### Calculated mean nearest-neighbour distance, layer spacing and energy above the bulk for sheets that contain sulfur

The table lists mean nearest-neighbour distance, layer spacing and energy above the bulk for 14 sheets that contain sulfur, calculated with r2SCAN+D3(BJ) in the unnamed code.

```
crystal,form,mean nearest-neighbour distance (Å),layer spacing (Å),energy above the bulk (J/m²)
Au2SO4,4 layers,1.65,4.0157,0.36
TiSeS,2 layers,2.46,5.9268,0.44
Ta3NbS8,2 layers,2.46,5.9415,0.47
TaS2,2 layers,2.47,5.9422,0.48
TiSn3SeS7,2 layers,2.50,5.9632,0.31
Sn2SeS3,4 layers,2.59,6.0512,0.30
NbS2,5 layers,2.47,6.0707,0.47
Hf3Se5S,3 layers,2.62,6.1588,0.36
Hf3TaSe6S2,2 layers,2.58,6.1633,0.40
Sn4Se7S,2 layers,2.67,6.2257,0.32
MoSeS,5 layers,2.45,6.3462,0.49
V2Pd3S8,2 layers,2.17,6.5520,0.48
MoTeS,3 layers,2.52,6.5981,0.70
SiS,4 layers,2.15,6.7948,0.27
```

Sorting by mean nearest-neighbour distance gives no recognizable pattern in energy above the bulk. A pair close in mean nearest-neighbour distance is V2Pd3S8 and SiS (2.17 Å, 2.15 Å). Their energies above the bulk are 0.48 J/m² and 0.27 J/m².